Calculated band gaps across crystals that contain sulfur

The table below collects the calculated band gaps of 7 crystals that contain sulfur, obtained with LDA in Quantum ESPRESSO 7.5. Unlike the other columns, the mean atomic mass comes from the formula, not from the calculations.

```
crystal,structure,mean atomic mass (u),band gap (eV)
CrS2,I-42d,39,0.0
ReSeS,R3m,99,0.0
NiS,P4/nmm,45,0.0
Hf2Se3S,P3m1,104,0.2
Zn3CdS4,P-43m,55,1.7
ZnIn2S4,spinel,60,1.3
ZnCd6S7,I-4m2,69,1.0
```

Judging from this table, the mean atomic mass says little about the band gap. The 3 crystals that contain zinc have a mean band gap of 1.3 eV, the others one of 0.1 eV.